This brief covers 11 crystals that contain aluminium. Their elastic constant C12, Debye temperature and mean nearest-neighbour distance were calculated with EAM, run in LAMMPS. The mean atomic mass is fixed by the formula and does not depend on the calculations.

```json
[
  {"crystal": "TiAl5 (P-3m1)", "C12 (GPa)": 65.68, "mean atomic mass (u)": 30.5, "elastic Debye temperature (K)": 359.2, "mean nearest-neighbour distance (Å)": 2.856},
  {"crystal": "Ti2Al2Cu (R3m)", "C12 (GPa)": 71.89, "mean atomic mass (u)": 42.6, "elastic Debye temperature (K)": 336.4, "mean nearest-neighbour distance (Å)": 2.775},
  {"crystal": "Al7Co2Ni2Cu4 (P3m1)", "C12 (GPa)": 106.92, "mean atomic mass (u)": 45.2, "elastic Debye temperature (K)": 292.4, "mean nearest-neighbour distance (Å)": 2.510},
  {"crystal": "Ti2AlCu (P3m1)", "C12 (GPa)": 82.76, "mean atomic mass (u)": 46.6, "elastic Debye temperature (K)": 330.6, "mean nearest-neighbour distance (Å)": 2.758},
  {"crystal": "Al3Cu5 (P-6m2)", "C12 (GPa)": 125.75, "mean atomic mass (u)": 49.8, "elastic Debye temperature (K)": 208.4, "mean nearest-neighbour distance (Å)": 2.456},
  {"crystal": "Al2CuAg (R3m)", "C12 (GPa)": 88.57, "mean atomic mass (u)": 56.3, "elastic Debye temperature (K)": 325.4, "mean nearest-neighbour distance (Å)": 2.738},
  {"crystal": "Al4Pt (I4/mmm)", "C12 (GPa)": 75.93, "mean atomic mass (u)": 60.6, "elastic Debye temperature (K)": 332.1, "mean nearest-neighbour distance (Å)": 2.791},
  {"crystal": "Zr2TiAl (P4/mmm)", "C12 (GPa)": 57.63, "mean atomic mass (u)": 64.3, "elastic Debye temperature (K)": 254.8, "mean nearest-neighbour distance (Å)": 3.044},
  {"crystal": "AlCoAg2 (R-3m)", "C12 (GPa)": 105.45, "mean atomic mass (u)": 75.4, "elastic Debye temperature (K)": 315.3, "mean nearest-neighbour distance (Å)": 2.722},
  {"crystal": "AlCuAg2 (P3m1)", "C12 (GPa)": 96.62, "mean atomic mass (u)": 76.6, "elastic Debye temperature (K)": 265.2, "mean nearest-neighbour distance (Å)": 2.740},
  {"crystal": "AlCoPt2 (R3m)", "C12 (GPa)": 171.34, "mean atomic mass (u)": 119.0, "elastic Debye temperature (K)": 289.2, "mean nearest-neighbour distance (Å)": 2.654}
]
```

- The elastic constant C12 and the mean nearest-neighbour distance broadly run in opposite directions: crystals with a higher elastic constant C12 generally have a smaller mean nearest-neighbour distance.
- For Al4Pt and Ti2Al2Cu the order is different: Al4Pt has the higher elastic constant C12 (75.93 GPa versus 71.89 GPa), while its mean nearest-neighbour distance (2.791 Å) is larger than that of Ti2Al2Cu (2.775 Å).
- Of the entries, 3 contain cobalt. Their mean elastic constant C12 is 127.90 GPa, compared with 83.10 GPa for the others.